Below are 7 crystals that contain cerium. Their density, band gap and volume per atom come from PBE+D3(BJ) calculations run in GPAW. The mean atomic mass needs no calculation of the crystal. It is fixed by the chemical formula.

```
crystal               density (g/cm³)  mean atomic mass (u)  band gap (eV)  volume per atom (Å³)
CeZrS2O2 (R3m)                   5.01                    55          1.071                  18.1
CeSO (half-Heusler)              5.62                    63          1.113                  18.5
CeSO (P3m1)                      5.36                    63          0.352                  19.4
CeSeO (half-Heusler)             6.34                    78          0.939                  20.5
CeTeO (half-Heusler)             6.33                    95          0.686                  24.8
CeTe3 (Cmcm)                     7.33                   131          0.000                  29.6
LaCeTe6 (Amm2)                   7.16                   131          0.000                  30.3
```

For CeSO (half-Heusler) 1.113 eV, CeSeO 0.939 eV, CeTeO 0.686 eV, where one element moves down its group, the band gap goes down at each step. The volume per atom and the band gap tend to run against each other. A larger volume per atom usually comes with a smaller band gap.

Compare CeSO (half-Heusler) and CeZrS2O2: the volume per atom is 18.5 Å³ for CeSO (half-Heusler) and 18.1 Å³ for CeZrS2O2, while the band gap is 1.113 eV and 1.071 eV. So here the larger volume per atom goes with the larger band gap. Split by whether they contain tellurium, the crystals give mean band gaps of 0.229 eV (the 3 that do) and 0.869 eV (the rest).